For 9 crystals that contain aluminium, the longitudinal speed of sound and volume per atom were calculated with vdW-DF-cx in SIESTA 5.4.2 and are given in the table.

| crystal | longitudinal speed of sound (km/s) | volume per atom (Å³) |
|---|---|---|
| AlHgSbSe (R3m) | 3.62 | 29.53 |
| AlGa2Sb3 (I-4m2) | 4.26 | 29.70 |
| AlGa2As3 (I-4m2) | 5.12 | 23.63 |
| LiTiAlPd (F-43m) | 6.38 | 14.38 |
| YAl3 (Cu3Au type) | 6.68 | 19.11 |
| CaAl2 (P6/mmm) | 6.75 | 22.19 |
| AlCo (CsCl type) | 7.28 | 11.48 |
| ScAl3 (Cu3Au type) | 7.76 | 17.23 |
| GaAlN2 (P3m1) | 8.50 | 11.13 |

AlGa2Sb3 has the largest volume per atom of the table, 29.70 Å³, and GaAlN2 the smallest, 11.13 Å³. Where the volume per atom is larger, the longitudinal speed of sound is usually lower. An exception is CaAl2: its volume per atom is larger than that of LiTiAlPd (22.19 Å³ against 14.38 Å³), yet its longitudinal speed of sound is higher (6.75 km/s against 6.38 km/s).